This table gives formation energy, effective hole mass and effective electron mass for 7 crystals of space group P6_3mc. The values are not measured. They were calculated with PBE, using Quantum ESPRESSO 7.5.

| crystal | formation energy (eV/atom) | hole mass (mₑ) | electron mass (mₑ) |
|---|---|---|---|
| SiPbC2 | 0.851 | 0.267 | 0.30 |
| SiSnC2 | 0.412 | 0.479 | 0.32 |
| Ga2InN3 | -0.214 | 0.247 | 0.08 |
| BaIn2SbP | -0.524 | 0.254 | 0.29 |
| Ba3GaPO7 | -2.558 | 5.947 | 0.50 |
| Ba3AlPO7 | -2.759 | 1.390 | 0.51 |
| Ba3BPO7 | -2.814 | 1.861 | 0.60 |

Of all crystals in the table, Ba3BPO7 has the largest effective electron mass and Ga2InN3 the smallest. The effective hole mass and the effective electron mass tend to rise together: a larger effective hole mass usually goes with a larger effective electron mass.

The tendency does not hold for Ba3GaPO7 and Ba3AlPO7. For Ba3GaPO7, the effective hole mass is 5.947 mₑ and the effective electron mass is 0.50 mₑ. For Ba3AlPO7, they are 1.390 mₑ and 0.51 mₑ. So Ba3GaPO7 has the larger effective hole mass but the smaller effective electron mass. The mean effective electron mass is 0.54 mₑ for the 3 crystals that contain oxygen and 0.25 mₑ for the crystals that do not.